For 9 point defects in crystals that contain lanthanum, the maximum atomic spin moment and gap between filled and empty levels were determined by calculation. The method was PBEsol and the code was VASP.

| crystal | crystal structure | defect | max. spin moment of an atom (μB) | gap between filled and empty levels (eV) |
|---|---|---|---|---|
| LaN3O6 | R3m | 16.7% C | 0.299 | 1.014 |
| La2Ti2O7 | Cmc2_1 | 3.57% N | 0.476 | 0.466 |
| La5YO9 | Cm | Li interstitial, cell of 31 atoms | 0.072 | 0.248 |
| BaLa2MnS5 | I4/mcm | Lu-doped, cell of 36 atoms | 3.910 | 0.212 |
| La2LuYO6 | Pm | La vacancy (site 1 of 2), cell of 29 atoms | 0.405 | 0.015 |
| La2SO2 | P-3m1 | 25% As, +3% biaxial strain in the (0001) plane | 0.310 | 0.000 |
| BaLaAlO4 | I4mm | Al vacancy, cell of 34 atoms | 0.392 | 0.000 |
| KLaO2 | R-3m | K vacancy, cell of 27 atoms | 0.081 | 0.000 |
| Ba2LaTaO6 | R-3 | Sn-doped, cell of 40 atoms | 0.092 | 0.000 |

No clear relationship between the maximum atomic spin moment and the gap between filled and empty levels emerges from this table.